Here are 10 films that contain iron. For each I give the work function and maximum atomic spin moment as I calculated them at the revPBE level with GPAW 26.7.0. All structures had been relaxed with PBE first, and I used them as they were.

| crystal | crystal structure | film | work function (eV) | max. spin moment of an atom (μB) |
|---|---|---|---|---|
| FeRh2Sb(100) | I4/mmm | 8.1 Å | 4.3 | 3.1 |
| Fe2Au7(111) | – | 9 Å, Fe at the surface | 4.8 | 3.1 |
| Fe2Ni(001) | I4/mmm | 22.2 Å | 4.5 | 2.8 |
| Fe3Co2Pt(010) | Cmmm | 5.8 Å | 4.0 | 3.0 |
| FeCoNi(001) | – | 12 Å, Fe at the surface | 4.9 | 2.9 |
| NaFeAs(100) | – | 8 Å, As at the surface | 3.1 | 2.0 |
| Na2Fe2SnAs(100) | – | 8 Å, Sn at the surface | 3.4 | 2.2 |
| Na2GaFe2As(100) | – | 8 Å, Ga at the surface | 3.2 | 2.4 |
| FeCuSeO(11-20) | P3m1 | 7.0 Å | 4.9 | 3.5 |
| FeCo2Ni2Pd(001) | – | 12 Å, Pd at the surface | 4.8 | 2.7 |

I get the largest maximum atomic spin moment for FeCuSeO(11-20) (3.5 μB) and the smallest maximum atomic spin moment for NaFeAs(100) (2.0 μB). There is a loose tendency for crystals with a larger work function to have a larger maximum atomic spin moment too. An exception I noticed is FeCo2Ni2Pd(001): its work function of 4.8 eV is above the 4.0 eV of Fe3Co2Pt(010), but its maximum atomic spin moment, 2.7 μB, is smaller than the 3.0 μB I get for Fe3Co2Pt(010). I see this again for FeCoNi(001) against FeRh2Sb(100). The values of 4.9 eV and 4.3 eV make FeCoNi(001) the one with the larger work function, whereas its maximum atomic spin moment, at 2.9 μB, is smaller than the value for FeRh2Sb(100), 3.1 μB. If I take only the 3 crystals that contain sodium, the maximum atomic spin moment averages 2.2 μB. The others average 3.0 μB.